We report the elastic constant C13 and elastic constant C33 of 13 crystals of space group P4/nmm, calculated at the SevenNet-l3i5 level with SevenNet. Mean atomic mass is derived from composition, not from the calculations.

```
crystal    C13 (GPa)  C33 (GPa)  mean atomic mass (u)
NaAlSi            20         54                    26
MgZn2SiO5        126        193                    29
CaGaO             63         89                    42
LiZrSiAs          53        125                    50
CaZn2Ga2          49         90                    62
In2PF             30         99                    70
LaZnSbO           43         62                    86
NaBiTeO           32         74                    94
ZrWN             113        343                    96
AgBiTeO           49         84                   115
Lu2BiN            33        148                   143
IrOsGe           180        382                   152
Pt2Sb            133        230                   171
```

Among all entries, IrOsGe has the highest elastic constant C13 at 180 GPa, while NaAlSi has the lowest at 20 GPa. In general, elastic constant C33 and elastic constant C13 rise together in this set. Compared with CaGaO, Lu2BiN has a higher elastic constant C33 (148 GPa versus 89 GPa) and yet a lower elastic constant C13 (33 GPa versus 63 GPa). In2PF and LaZnSbO also deviate from this trend. Although In2PF has the higher elastic constant C33 (99 GPa against 62 GPa for LaZnSbO), its elastic constant C13 is lower, at 30 GPa compared with 43 GPa.